# Work function and mean nearest-neighbour distance across films with (110) faces, as calculated

The table below lists the work function and mean nearest-neighbour distance of 11 films with (110) faces, all calculated with PBEsol in the unnamed code.

| crystal | crystal structure | film | work function (eV) | mean nearest-neighbour distance (Å) |
|---|---|---|---|---|
| LaSe(110) | rock salt | 12.8 Å | 2.445 | 2.96 |
| TaNbN2(110) | Cmc2_1 | 8.2 Å | 3.092 | 2.11 |
| Sc6As2S(110) | C2/m | 10.6 Å | 3.411 | 2.59 |
| Sc5As4Se(110) | I4/m | 6.0 Å | 3.913 | 2.60 |
| TiVSi2Ge2(110) | F222 | 10.3 Å | 4.187 | 2.50 |
| FeNi(110) | P4/mmm | 8.7 Å | 4.721 | 2.44 |
| Al6Ni5Ru5Ge4(110) | – | 10 Å, Ge at the surface | 4.765 | 2.50 |
| AlCoAgIr(110) | – | 8 Å, Ag at the surface | 4.909 | 2.50 |
| RuOsB4(110) | Pmm2 | 12.2 Å | 5.473 | 1.91 |
| WO2(110) | P4_2/mnm | 3.5 Å | 5.667 | 1.96 |
| Mg3CuO4(110) | – | 12 Å, Cu at the surface | 5.987 | 2.05 |

Crystals with a larger mean nearest-neighbour distance tend to have a smaller work function. One pair that goes against it is TiVSi2Ge2(110) and TaNbN2(110). Although TiVSi2Ge2(110) has the larger mean nearest-neighbour distance, 2.50 Å compared with 2.11 Å, its work function of 4.187 eV is larger than the 3.092 eV of TaNbN2(110). At the top stands LaSe(110), whose mean nearest-neighbour distance of 2.96 Å is the largest in the table. At the other end lies RuOsB4(110), at 1.91 Å.